The table lists the band gap, ionisation energy and electron affinity of 8 films with (010) faces. All values were calculated with HSE06@PBE in GPAW. The structures used here had first been relaxed with PBEsol.

```
crystal	crystal structure	film	band gap (eV)	ionisation energy (eV)	electron affinity (eV)
PbCl2(010)	Pnma	6.7 Å	3.618	7.8	4.23
Zn2CdHgS4(010)	Cm	7.9 Å	2.814	6.7	3.90
InAlN2(010)	Pmc2_1	5.8 Å	2.269	6.1	3.79
AlGaIn3P5(010)	Cm	8.1 Å	1.948	5.8	3.84
AlIn2P3(010)	Imm2	12.2 Å	1.931	5.7	3.77
Al2Ga3As5(010)	Cm	6.0 Å	0.853	5.5	4.68
AlGa2As2P(010)	Imm2	17.8 Å	1.493	5.5	4.03
Ge5Te3S2(010)	Cm	4.0 Å	2.002	5.3	3.31
```

The largest band gap in the table belonged to PbCl2(010) (3.618 eV), the smallest to Al2Ga3As5(010) (0.853 eV). Where the ionisation energy was higher, the band gap was mostly larger too.

An example that did not follow was AlIn2P3(010) against Ge5Te3S2(010). The ionisation energy was 5.7 eV for AlIn2P3(010) and 5.3 eV for Ge5Te3S2(010), yet the band gap of AlIn2P3(010) (1.931 eV) was smaller than that of Ge5Te3S2(010) (2.002 eV). The mean band gap was 1.699 eV for the 5 crystals that contain aluminium and 2.811 eV for the rest.